Crystals of space group I-4 that contain oxygen: onset of strong absorption and density

This table holds onset of strong absorption and density for 6 crystals of space group I-4 that contain oxygen. The calculations used r2SCAN as implemented in VASP 6.6.1.

| crystal | onset of absorption above 10 per μm (eV) | density (g/cm³) |
|---|---|---|
| GaCd2AgO4 | 2.377 | 6.44 |
| Zn4SiGeO8 | 4.412 | 4.95 |
| GeSnO4 | 4.138 | 3.75 |
| GeCO4 | 6.307 | 3.74 |
| SiGeO4 | 6.594 | 2.98 |
| TiGeO4 | 4.999 | 2.49 |

A higher onset of strong absorption tends to go with a lower density. Compare Zn4SiGeO8 and GeSnO4. Zn4SiGeO8 has a higher onset of strong absorption (4.412 eV, against 4.138 eV for GeSnO4), but a higher density (4.95 g/cm³, against 3.75 g/cm³). GaCd2AgO4 has the highest density, at 6.44 g/cm³. TiGeO4 has the lowest density, at 2.49 g/cm³.